Point defects in crystals that contain silicon: density of states near the Fermi level, maximum shift of a host atom and outward shift of the neighbours

This table contains calculated density of states near the Fermi level, maximum shift of a host atom and outward shift of the neighbours for 7 point defects in crystals that contain silicon. Method: PBEsol. Program: unnamed code.

```
crystal     crystal structure                                             defect  DOS within 0.4 eV of the Fermi level (states/eV per atom)  max. shift of a host atom (Å)  mean outward shift of neighbours (Å)
UOs2Si2                I4/mmm                       Os vacancy, cell of 29 atoms                                                        1.2                            0.3                                -0.271
ThOsSi3                  I4mm                       Os vacancy, cell of 24 atoms                                                        0.4                            0.2                                -0.188
SiGe2Sn                  P3m1  Si-on-Ge antisite (site 4 of 4), cell of 32 atoms                                                        0.2                            0.0                                -0.040
ThLaPt4Si4               Cmmm  Pt-on-Si antisite (site 2 of 2), cell of 30 atoms                                                        0.5                            0.3                                 0.105
Ti3PtSi4                   Pm         Si vacancy (site 3 of 4), cell of 31 atoms                                                        0.6                            0.2                                -0.052
Si2Ge3C                  P3m1                 Ge-on-C antisite, cell of 54 atoms                                                        0.1                            0.3                                 0.297
BaPtSi3                  I4mm  Pt-on-Si antisite (5-fold site), cell of 25 atoms                                                        0.3                            0.1                                 0.059
```

The outward shift of the neighbours is largest for the Ge-on-C antisite in Si2Ge3C (0.297 Å) and smallest for the Os vacancy in UOs2Si2 (-0.271 Å). Crystals with a higher density of states near the Fermi level tend to have a smaller outward shift of the neighbours. Against the trend, the Pt-on-Si antisite in ThLaPt4Si4, although its density of states near the Fermi level (0.5 states/eV per atom) is higher than that of the Si-on-Ge antisite in SiGe2Sn (0.2 states/eV per atom), has an outward shift of the neighbours of 0.105 Å, which is larger than the -0.040 Å of the Si-on-Ge antisite in SiGe2Sn.